### Calculated minimum direct gap and mean nearest-neighbour distance of crystals of two elements

For 9 crystals of two elements we computed the minimum direct gap and mean nearest-neighbour distance at the TM level in VASP 6.6.1. The results are given in the following table. The mean atomic mass is not a calculated result. It follows directly from the formula.

```
crystal    structure  minimum direct gap (eV)  mean atomic mass (u)  mean nearest-neighbour distance (Å)
Ca3Sb2         P-3m1                      1.1                 72.75                                 3.16
Ag2Se          Pn-3m                      1.5                 98.24                                 2.43
AlAs        P4_2/mnm                      1.6                 50.95                                 2.43
GeO2            Pbcn                      2.1                 34.88                                 1.88
ZnS      zinc blende                      2.3                 48.72                                 2.32
GeS2           I-42d                      2.9                 45.58                                 2.23
SiS2           I-42d                      3.1                 30.74                                 2.14
MgO         P4_2/mnm                      3.4                 20.15                                 1.95
Ta2O5           C2/c                      3.5                 63.13                                 1.89
```

- Looking at the mean nearest-neighbour distance, Ca3Sb2 comes out on top with 3.16 Å, and GeO2 comes last with 1.88 Å.
- On the whole, the mean nearest-neighbour distance goes down as the minimum direct gap goes up: where the minimum direct gap is larger, the mean nearest-neighbour distance is mostly smaller.
- For SiS2 against GeO2 it works the other way: the larger minimum direct gap belongs to SiS2 (3.1 eV against 2.1 eV), but the mean nearest-neighbour distance of SiS2 is larger (2.14 Å against 1.88 Å).